## Surface energy, mean nearest-neighbour distance and electron affinity of films that contain aluminium

11 films that contain aluminium with their surface energy, mean nearest-neighbour distance and electron affinity, calculated with PBEsol in the unnamed plane-wave code.

| crystal | crystal structure | film | surface energy (J/m²) | mean nearest-neighbour distance (Å) | electron affinity (eV) |
|---|---|---|---|---|---|
| AlN(110) | zinc blende | 4.6 Å | 2.5 | 1.82 | 3.6 |
| AlGa2N3(100) | Imm2 | 7.9 Å | 2.1 | 1.87 | 3.9 |
| Sc5AlN6(100) | C2/m | 13.2 Å | 1.2 | 2.14 | 3.3 |
| AlCu2BS4(100) | I-4 | 10.1 Å | 1.2 | 2.03 | 5.0 |
| AlP(11-20) | wurtzite | 13.5 Å | 0.9 | 2.34 | 4.1 |
| Al2CuAgTe4(100) | I-42m | 15.2 Å | 0.8 | 2.56 | 4.5 |
| AlGa3InP5(11-20) | R3m | 3.9 Å | 0.7 | 2.31 | 3.8 |
| AlGa2In3As3P3(010) | Cm | 6.1 Å | 0.6 | 2.43 | 4.8 |
| Al5SbAs3P(11-20) | R3m | 4.0 Å | 0.6 | 2.40 | 3.8 |
| GaAlSb2(110) | I-42d | 17.4 Å | 0.6 | 2.64 | 4.1 |
| AlIn4Sb2P3(010) | Cm | 6.4 Å | 0.6 | 2.53 | 4.6 |

Mean surface energy: 1.9 J/m² for the 3 crystals that contain nitrogen, 0.8 J/m² for the rest. Crystals with a larger mean nearest-neighbour distance mostly have a lower surface energy. An exception is Al2CuAgTe4(100): its mean nearest-neighbour distance is larger than that of Al5SbAs3P(11-20) (2.56 Å against 2.40 Å), yet its surface energy is higher (0.8 J/m² against 0.6 J/m²).